**Computed surface energy, mean nearest-neighbour distance and band gap for films with (11-20) faces that contain sulfur**

The table that follows reports the surface energy, mean nearest-neighbour distance and band gap of 12 films with (11-20) faces that contain sulfur, each calculated with PBE in Quantum ESPRESSO.

```json
[
  {"crystal": "Pb2TeS(11-20)", "crystal structure": "R-3m", "film": "8.9 Å", "surface energy (J/m²)": 0.2, "mean nearest-neighbour distance (Å)": 2.8407, "band gap (eV)": 1.230},
  {"crystal": "Pb5SeS4(11-20)", "crystal structure": "R-3m", "film": "4.3 Å", "surface energy (J/m²)": 0.2, "mean nearest-neighbour distance (Å)": 2.7402, "band gap (eV)": 1.741},
  {"crystal": "LaBiS3(11-20)", "crystal structure": "P3m1", "film": "4.6 Å", "surface energy (J/m²)": 0.3, "mean nearest-neighbour distance (Å)": 2.6862, "band gap (eV)": 1.562},
  {"crystal": "NaScTeS(11-20)", "crystal structure": "R3m", "film": "6.0 Å", "surface energy (J/m²)": 0.6, "mean nearest-neighbour distance (Å)": 2.6471, "band gap (eV)": 0.980},
  {"crystal": "CdS(11-20)", "crystal structure": "wurtzite", "film": "6.3 Å", "surface energy (J/m²)": 0.3, "mean nearest-neighbour distance (Å)": 2.5062, "band gap (eV)": 1.970},
  {"crystal": "La2SO2(11-20)", "crystal structure": "P-3m1", "film": "8.1 Å", "surface energy (J/m²)": 0.8, "mean nearest-neighbour distance (Å)": 2.4283, "band gap (eV)": 2.543},
  {"crystal": "MgZn4Se4S(11-20)", "crystal structure": "R3m", "film": "8.1 Å", "surface energy (J/m²)": 0.3, "mean nearest-neighbour distance (Å)": 2.4062, "band gap (eV)": 2.082},
  {"crystal": "CrAgS2(11-20)", "crystal structure": "R3m", "film": "5.3 Å", "surface energy (J/m²)": 0.6, "mean nearest-neighbour distance (Å)": 2.3439, "band gap (eV)": 0.000},
  {"crystal": "ZnS(11-20)", "crystal structure": "wurtzite", "film": "7.7 Å", "surface energy (J/m²)": 0.4, "mean nearest-neighbour distance (Å)": 2.2940, "band gap (eV)": 2.644},
  {"crystal": "Zr2CS(11-20)", "crystal structure": "P6_3/mmc", "film": "3.4 Å", "surface energy (J/m²)": 1.7, "mean nearest-neighbour distance (Å)": 2.2647, "band gap (eV)": 0.000},
  {"crystal": "Ni2SeS(11-20)", "crystal structure": "P-6m2", "film": "7.1 Å", "surface energy (J/m²)": 0.2, "mean nearest-neighbour distance (Å)": 2.2536, "band gap (eV)": 0.000},
  {"crystal": "GaCuS2(11-20)", "crystal structure": "P3m1", "film": "3.8 Å", "surface energy (J/m²)": 0.2, "mean nearest-neighbour distance (Å)": 2.2161, "band gap (eV)": 1.843}
]
```

Sorting the crystals by band gap brings no visible order to their mean nearest-neighbour distance.